# Calculated minimum direct gap and formation energy for crystals of space group R3

Calculations with PBE in SIESTA 5.4.2 gave minimum direct gap and formation energy for 20 crystals of space group R3, as tabulated below.

| crystal | minimum direct gap (eV) | formation energy (eV/atom) |
|---|---|---|
| Ru4Si3Ge | 0.276 | -0.493 |
| NbAlCd2S6 | 1.054 | -0.792 |
| CaTiSb2S6 | 0.897 | -1.010 |
| Li2TaNbS6 | 0.966 | -1.037 |
| LiTi2SbS6 | 0.768 | -1.131 |
| MgZnSn2O6 | 1.942 | -1.760 |
| TiMn2SnO6 | 0.969 | -2.004 |
| LaGaIn2O6 | 2.030 | -2.059 |
| Al2CdGeO6 | 2.517 | -2.099 |
| YIn3O6 | 1.953 | -2.125 |
| YGa3O6 | 2.795 | -2.294 |
| LiNbMoO6 | 2.419 | -2.307 |
| Li2TaPO6 | 3.838 | -2.332 |
| HfZn2SiO6 | 3.409 | -2.333 |
| YAlGa2O6 | 3.423 | -2.505 |
| LaGaB2O6 | 3.561 | -2.550 |
| Li2HfWO6 | 3.064 | -2.645 |
| LaAl2GaO6 | 3.759 | -2.728 |
| LaYAlGaO6 | 4.507 | -3.020 |
| Sc3AlO6 | 4.423 | -3.408 |

Minimum direct gap and formation energy tend to move in opposite directions: where minimum direct gap is larger, formation energy is usually lower. Compare Li2TaPO6 and Li2HfWO6: Li2TaPO6 has the larger minimum direct gap (3.838 eV, 3.064 eV), yet its formation energy of -2.332 eV/atom is higher than that of Li2HfWO6, -2.645 eV/atom.